Computed maximum gap near the Fermi level and distance to the site's neighbours of point defects in crystals that contain germanium

The table summarizes the maximum gap near the Fermi level and distance to the site's neighbours computed for 7 point defects in crystals that contain germanium, using the PBEsol method as implemented in the unnamed code.

```json
[
  {"crystal": "Ge3N4", "crystal structure": "P31c", "defect": "Si-doped, cell of 28 atoms", "max. gap near the Fermi level (eV)": 2.333, "mean distance to neighbours (Å)": 1.75},
  {"crystal": "Si2GeN4", "crystal structure": "Pm", "defect": "Ce-doped, cell of 42 atoms", "max. gap near the Fermi level (eV)": 1.483, "mean distance to neighbours (Å)": 2.15},
  {"crystal": "GeO2", "crystal structure": "P3_121", "defect": "16.7% Se", "max. gap near the Fermi level (eV)": 1.639, "mean distance to neighbours (Å)": 2.32},
  {"crystal": "Cu2GePbS4", "crystal structure": "I-4", "defect": "25% Pt, −1.2% biaxial strain in the (001) plane", "max. gap near the Fermi level (eV)": 0.394, "mean distance to neighbours (Å)": 2.45},
  {"crystal": "Hf2CoCuGe2", "crystal structure": "R3m", "defect": "Ru-doped, cell of 24 atoms", "max. gap near the Fermi level (eV)": 0.611, "mean distance to neighbours (Å)": 2.56},
  {"crystal": "Zn2Ge2As3P", "crystal structure": "C2", "defect": "In-doped, cell of 32 atoms", "max. gap near the Fermi level (eV)": 0.329, "mean distance to neighbours (Å)": 2.57},
  {"crystal": "K2Ge2Pb2O7", "crystal structure": "P-3", "defect": "Ba-doped, cell of 39 atoms", "max. gap near the Fermi level (eV)": 2.873, "mean distance to neighbours (Å)": 2.71}
]
```

The upper end of the distance to the site's neighbours range is occupied by Ba-doped K2Ge2Pb2O7 (2.71 Å) and the lower end by Si-doped Ge3N4 (1.75 Å). For the crystals considered here, maximum gap near the Fermi level and distance to the site's neighbours vary largely independently of each other.